Crystals of space group Pmmm: mean nearest-neighbour distance and minimum optical phonon frequency

The mean nearest-neighbour distance and minimum optical phonon frequency given here for 14 crystals of space group Pmmm are computed values. They come from PET-MAD-S 1.6 calculations carried out with UPET.

```
crystal    mean nearest-neighbour distance (Å)  min. optical phonon at Γ (cm⁻¹)
Ti2ZnSi                                 2.7315                           162.41
ZrTi2VC4                                2.1547                           141.52
AgPtW3Mo3                               2.7851                            93.20
Ta5AlC6                                 2.1950                            88.28
TiNbV2Si4                               2.5117                            56.45
BaLaAg10                                2.8853                            38.87
Ca3La3Sn2                               3.5106                            36.35
BaLaCd10                                3.0002                            31.70
K6SiTe                                  3.4016                           -42.95
ZrTiV2Si4                               2.5632                           -95.76
SnPb3F10                                2.3180                          -113.07
ZrPb3F10                                2.3315                          -114.13
HfTaW2Si4                               2.5326                          -127.51
Ge4SeS3                                 2.7194                          -151.21
```

Of all crystals listed, Ti2ZnSi has the highest minimum optical phonon frequency (162.41 cm⁻¹). Ge4SeS3 has the lowest minimum optical phonon frequency (-151.21 cm⁻¹). Knowing the minimum optical phonon frequency of a crystal in this table does not help predict its mean nearest-neighbour distance.

Some phonon frequencies in the table may be negative. These are imaginary frequencies. Their presence means the structure cannot be stable in the form shown. These calculations say nothing about whether all the crystals can be made. A few of them exist only on paper.